### Maximum gap near the Fermi level and maximum shift of a host atom computed for point defects in crystals that contain germanium

For 11 point defects in crystals that contain germanium, the table reports the maximum gap near the Fermi level and maximum shift of a host atom, computed at the rev-vdW-DF2 level in VASP.

```
crystal      crystal structure                                                                       defect  max. gap near the Fermi level (eV)  max. shift of a host atom (Å)
GeBi3SbTe7                P3m1                                            Te interstitial, cell of 37 atoms                               0.205                          1.115
GeC                   P6_3/mmc                                             H interstitial, cell of 37 atoms                               0.248                          0.202
GeBi2Sb2Te7              P-3m1                                          Bi-on-Sb antisite, cell of 36 atoms                               0.266                          0.072
YGe2SbTe5                 P3m1                         Te vacancy (next to 3 Ge and 3 Sb), cell of 35 atoms                               0.292                          0.315
GeBiSbSe4                  R3m                                          Se-on-Sb antisite, cell of 28 atoms                               0.325                          0.224
GeSb2Se4                     –                            Sb vacancy (site 1 of 2), sheet, cell of 27 atoms                               0.416                          0.535
GeSiC2                     R3m                                                 Si vacancy, cell of 27 atoms                               0.440                          0.268
Sc2Ge2Te5                P-3m1                                             O interstitial, cell of 37 atoms                               0.708                          1.265
Ge3SnS4                     Pm                            Sn-on-Ge antisite (site 3 of 3), cell of 32 atoms                               0.850                          0.118
SiGeO4                   P-4m2                                                 Si vacancy, cell of 23 atoms                               1.149                          0.259
Ge2SeS                  Pmn2_1  S-on-Se antisite, +2.4% biaxial strain in the (010) plane, cell of 32 atoms                               1.150                          0.102
```

Values of the maximum gap near the Fermi level lie between 0.205 eV, for the Te interstitial in GeBi3SbTe7, and 1.150 eV, for the S-on-Se antisite in Ge2SeS. No systematic connection between the maximum gap near the Fermi level and the maximum shift of a host atom is apparent in these data. Separating the 5 crystals that contain antimony from the others gives mean values of the maximum gap near the Fermi level of 0.301 eV and 0.757 eV, respectively.